Exercise on crystals of two elements: entropy at 298 K, mean nearest-neighbour distance and linear thermal expansion coefficient at 300 K

Using VASP at the PBEsol level, we computed the entropy at 298 K, mean nearest-neighbour distance and linear thermal expansion coefficient at 300 K of 10 crystals of two elements. The table collects these results.

\begin{tabular}{lrrr}
\hline
crystal & entropy at 298 K (J/(K·mol of atoms)) & mean nearest-neighbour distance (Å) & linear thermal expansion at 300 K (×10⁻⁶/K) \\
\hline
RbCl (CsCl type) & 47 & 3.367 & 50.4 \\
CsCl (CsCl type) & 51 & 3.525 & 49.3 \\
BaZn (R-3m) & 54 & 3.448 & 19.9 \\
CdS (NiAs type) & 39 & 2.719 & 17.8 \\
CaSi2 (R-3m) & 25 & 2.624 & 9.1 \\
NbAs (I4\_1md) & 27 & 2.603 & 6.2 \\
IrRu (WC type) & 31 & 2.663 & 5.9 \\
Nb3Rh (Pm-3n) & 33 & 2.628 & 5.7 \\
Si5Sn3 (P-4m2) & 28 & 2.514 & 4.0 \\
SiGe (P-3m1) & 26 & 2.393 & 3.7 \\
\hline
\end{tabular}

The entropy at 298 K ranges from 25 J/(K·mol of atoms) for CaSi2 to 54 J/(K·mol of atoms) for BaZn. Compare the mean nearest-neighbour distance with the entropy at 298 K: where one is larger, the other is usually higher too. A counterexample is found in CaSi2 and Si5Sn3: 2.624 Å against 2.514 Å in mean nearest-neighbour distance, so CaSi2 has the larger mean nearest-neighbour distance, but 25 J/(K·mol of atoms) against 28 J/(K·mol of atoms) in entropy at 298 K, so its entropy at 298 K is lower. Split the table into the 3 crystals that contain silicon and the rest. The mean entropy at 298 K is 26 J/(K·mol of atoms) in the first group and 40 J/(K·mol of atoms) in the second.